The table lists refractive index at 193 nm, reflectance at 589 nm and band gap for 9 crystals of four elements. All values were calculated with SCAN in VASP. Structures were relaxed beforehand with r2SCAN, not with the method used here.

\begin{tabular}{lrrr}
\hline
crystal & refractive index at 193 nm & reflectance at 589 nm (\%) & band gap (eV) \\
\hline
CdHgSn2Se2 (Pccm) & 0.77 & 54.14 & 0.0 \\
CdHgSn2Se2 (Pmma) & 0.76 & 53.68 & 0.0 \\
In3SbAsP (Pm) & 1.02 & 39.86 & 0.0 \\
Cu2HgGeS4 (I-42m) & 2.12 & 28.59 & 0.2 \\
Ga2InAgS4 (I4/m) & 1.91 & 24.40 & 0.5 \\
GaCd2AgO4 (I-42m) & 1.91 & 13.56 & 0.0 \\
GaCd2AgO4 (Ama2) & 1.87 & 12.13 & 0.0 \\
Sr2SiGeO6 (Pmma) & 2.18 & 11.90 & 1.6 \\
Sr2SiGeO6 (P4/mmm) & 2.12 & 11.64 & 1.8 \\
\hline
\end{tabular}

Where the band gap is larger, the refractive index at 193 nm is usually higher as well. Against this trend, the refractive index at 193 nm of Ga2InAgS4 (1.91) is lower than that of Cu2HgGeS4 (2.12), even though the band gap of Ga2InAgS4 (0.5 eV) is larger than that of Cu2HgGeS4 (0.2 eV).

A mean refractive index at 193 nm of 2.14 is found for the 3 crystals that contain germanium, against 1.37 for the rest. Of all entries, Sr2SiGeO6 (Pmma) has the highest refractive index at 193 nm (2.18) and CdHgSn2Se2 (Pmma) the lowest (0.76).